This section collects maximum atomic spin moment and work function for 12 films with (100) faces that contain cobalt. All values are my own r2SCAN results from VASP 6.6.1. I took the structures from an earlier relaxation at the PBEsol level.

| crystal | crystal structure | film | max. spin moment of an atom (μB) | work function (eV) |
|---|---|---|---|---|
| CoPdGe(100) | P4/nmm | 3.6 Å | 1.8 | 4.722 |
| CoCu(100) | C2/m | 16.2 Å | 1.9 | 4.854 |
| CoNi6(100) | C2/m | 5.0 Å | 1.9 | 4.634 |
| CoNi2Cu2Rh(100) | – | 12 Å, Rh at the surface | 1.9 | 5.373 |
| CoNi2Cu2Ir(100) | – | 12 Å, Ir at the surface | 1.9 | 5.673 |
| CoNi2Cu2Ru(100) | – | 12 Å, Ru at the surface | 1.9 | 5.392 |
| CoCu4(100) | – | 7 Å, Cu at the surface | 1.9 | 4.698 |
| CoCu2(100) | I4/mmm | 6.1 Å | 2.0 | 4.402 |
| Co3Pd(100) | Imm2 | 6.4 Å | 2.1 | 4.440 |
| CsCoCuS2(100) | I-4m2 | 7.7 Å | 2.3 | 3.740 |
| FeCo8(100) | I4/mmm | 3.7 Å | 2.8 | 4.256 |
| FeCo(100) | Cmmm | 4.2 Å | 3.2 | 3.727 |

On the whole, the maximum atomic spin moment falls as the work function rises, though not for every pair. CoNi2Cu2Ir(100) and CoPdGe(100) go against this: CoNi2Cu2Ir(100) has the larger work function of the two (5.673 eV against 4.722 eV), yet its maximum atomic spin moment is larger (1.9 μB against 1.8 μB).